Band gap and mean nearest-neighbour distance of single layers that contain sulfur

The band gap and mean nearest-neighbour distance given below were computed for 7 single layers that contain sulfur at the rVV10 level, with Quantum ESPRESSO used for all runs.

| crystal | band gap (eV) | mean nearest-neighbour distance (Å) |
|---|---|---|
| TaS2 | 0.0 | 2.50 |
| NbS2 | 0.0 | 2.50 |
| Sb2S3 | 0.8 | 2.75 |
| MoTeS | 0.9 | 2.56 |
| Bi2S3 | 1.1 | 2.82 |
| InS | 1.6 | 2.57 |
| MoS2 | 1.6 | 2.43 |

When band gap is compared with mean nearest-neighbour distance, no clear pattern is found for these crystals. Of all entries, Bi2S3 has the largest mean nearest-neighbour distance, at 2.82 Å, while MoS2 has the smallest mean nearest-neighbour distance, at 2.43 Å.